## The formation energy and band gap of crystals of space group Cm

Using PBEsol in VASP 6.6.1, we calculated the formation energy and band gap of 10 crystals of space group Cm, and the results are collected in the table below. The mean atomic mass is given by the formula of each crystal, not by the calculations.

| crystal | formation energy (eV/atom) | mean atomic mass (u) | band gap (eV) |
|---|---|---|---|
| Sc4AlGa2InN8 | -1.1935 | 36 | 0.82 |
| HfAlGaMoO8 | -2.5733 | 42 | 1.74 |
| ZrHfSi2C4 | -0.0623 | 47 | 0.52 |
| Zr3Ti3N4 | -1.5094 | 47 | 0.00 |
| B2SbAs | 0.2380 | 55 | 0.55 |
| TaNbP2 | -1.0538 | 84 | 0.00 |
| Hf2CoNiPt2Si4 | -0.8193 | 98 | 0.00 |
| Ta2BiPTe4O4 | -1.1193 | 98 | 0.23 |
| Ga2In4Sb3As3 | -0.1230 | 99 | 0.00 |
| SnPb | 0.1780 | 163 | 0.00 |

On the whole, crystals with a larger band gap have a lower mean atomic mass, though the rule is not strict. The trend is not without exceptions. The band gap of Ta2BiPTe4O4 is larger than that of Zr3Ti3N4, 0.23 eV compared with 0.00 eV, but the mean atomic mass of Ta2BiPTe4O4 is higher: 98 u against 47 u. Those 3 crystals that contain gallium come out at 0.85 eV for the mean band gap, and the remaining crystals at 0.19 eV.